This table lists the work function and mean nearest-neighbour distance of 7 films that contain boron. All values were calculated with PBEsol in VASP 6.6.1.

```
crystal       crystal structure   film  work function (eV)  mean nearest-neighbour distance (Å)
WB(110)                I4_1/amd  5.5 Å                 4.8                                 2.06
RhB(10-10)            NiAs type  5.8 Å                 4.5                                 2.05
CoNiB(010)                 Ima2  9.8 Å                 4.4                                 2.01
TaB2(11-20)              P6/mmm  7.7 Å                 4.8                                 1.98
ScB2(11-20)              P6/mmm  9.4 Å                 3.8                                 1.97
AlFe2B2(100)               Cmmm  8.7 Å                 5.0                                 1.97
FeCoB2(010)              Pmc2_1  7.8 Å                 4.8                                 1.91
```

Sort the crystals by the work function, and the mean nearest-neighbour distance shows no clear pattern. The largest work function belongs to AlFe2B2(100) (5.0 eV). The smallest work function belongs to ScB2(11-20) (3.8 eV).